### Formation energy, band gap and volume per atom across crystals of three elements

The table lists the formation energy, band gap and volume per atom of 20 crystals of three elements, calculated with MS2 in GPAW 26.7.0. The values of mean atomic mass derive from the composition, not from the calculations.

| crystal | formation energy (eV/atom) | band gap (eV) | mean atomic mass (u) | volume per atom (Å³) |
|---|---|---|---|---|
| VAlRe2 (F-43m) | -0.11 | 0.0 | 112.6 | 14.0 |
| MgCu2Ge (Heusler) | -0.04 | 0.0 | 56.0 | 13.9 |
| V2AlRe (Heusler) | -0.19 | 0.0 | 78.8 | 13.8 |
| LiCu2Ge (Heusler) | -0.19 | 0.0 | 51.7 | 12.3 |
| GaInSb2 (P3m1) | -0.08 | 0.0 | 107.0 | 31.4 |
| BaAuAs (P-6m2) | -0.94 | 0.0 | 136.4 | 27.3 |
| Zn2Cu3Pd (P-3m1) | -0.17 | 0.0 | 71.3 | 12.6 |
| In3SbAs2 (I-4m2) | -0.17 | 0.0 | 102.7 | 30.2 |
| Y2ZnCu (Heusler) | -0.28 | 0.0 | 76.7 | 21.4 |
| LiBiO2 (I4_1/amd) | -1.35 | 0.3 | 62.0 | 13.2 |
| GaCuO2 (P6_3/mmc) | -1.32 | 0.8 | 41.3 | 11.1 |
| B2PN (R3m) | -0.33 | 0.8 | 16.7 | 8.7 |
| VFeSb (half-Heusler) | -0.23 | 0.8 | 76.2 | 15.7 |
| Ga2CdTe4 (I-4) | -0.36 | 1.5 | 108.9 | 32.0 |
| PbZrO3 (cubic perovskite) | -2.48 | 2.4 | 69.3 | 14.2 |
| Ag2SiF6 (Fm-3m) | -2.02 | 2.4 | 39.8 | 12.6 |
| GaBN2 (P3m1) | -0.38 | 3.1 | 27.1 | 8.8 |
| K3BrCl2 (P-6m2) | -2.00 | 5.0 | 44.7 | 32.7 |
| Rb2SiF6 (Fm-3m) | -3.06 | 7.8 | 34.8 | 16.8 |
| K2SiF6 (Fm-3m) | -3.05 | 8.1 | 24.5 | 14.6 |

The table shows formation energy and band gap moving in opposite directions: where the formation energy is higher, the band gap is mostly smaller. VFeSb and BaAuAs run against this tendency. The formation energy of VFeSb is higher (-0.23 eV/atom against -0.94 eV/atom), yet its band gap is larger (0.8 eV against 0.0 eV). Of the crystals listed, 3 contain silicon. Their mean formation energy is -2.71 eV/atom, while that of the others is -0.62 eV/atom. The formation energy ranges from -3.06 eV/atom for Rb2SiF6 to -0.04 eV/atom for MgCu2Ge.